For this table we took 12 crystals that contain titanium and ran WC calculations in SIESTA to get their effective electron mass and band gap. The geometries came from an earlier relaxation with PBEsol. The mean atomic mass was simply worked out from each formula and was not part of the calculated results.

| crystal | structure | mean atomic mass (u) | electron mass (mₑ) | band gap (eV) |
|---|---|---|---|---|
| HfTiSiGeO8 | I-4m2 | 38 | 0.4 | 0.930 |
| Na8TiSn3O12 | C2 | 32 | 0.5 | 2.803 |
| NaLaTi2O6 | P4/mmm | 35 | 0.6 | 1.915 |
| Ba3ZrTi2O9 | P4/mmm | 50 | 0.6 | 1.751 |
| Ca2TiSnO6 | P4/mmm | 34 | 0.6 | 1.788 |
| BaTiO3 | Amm2 | 47 | 0.7 | 2.044 |
| TiSnPb2O6 | P4mm | 68 | 0.8 | 1.666 |
| HfTi2GeO8 | I-4m2 | 40 | 0.8 | 1.538 |
| La2Ti2O7 | Cmc2_1 | 44 | 1.4 | 2.764 |
| ZrHfTi2O8 | Pm | 41 | 1.6 | 2.817 |
| ZrTiO4 | Pnc2 | 34 | 2.6 | 3.126 |
| TiNi2O4 | spinel | 33 | 2.6 | 0.736 |

Here effective electron mass did not follow band gap in either direction in any clear way. The band gap alone did not settle the effective electron mass. Na8TiSn3O12 at 2.803 eV and La2Ti2O7 at 2.764 eV were close in band gap, yet their effective electron masses were 0.5 mₑ and 1.4 mₑ.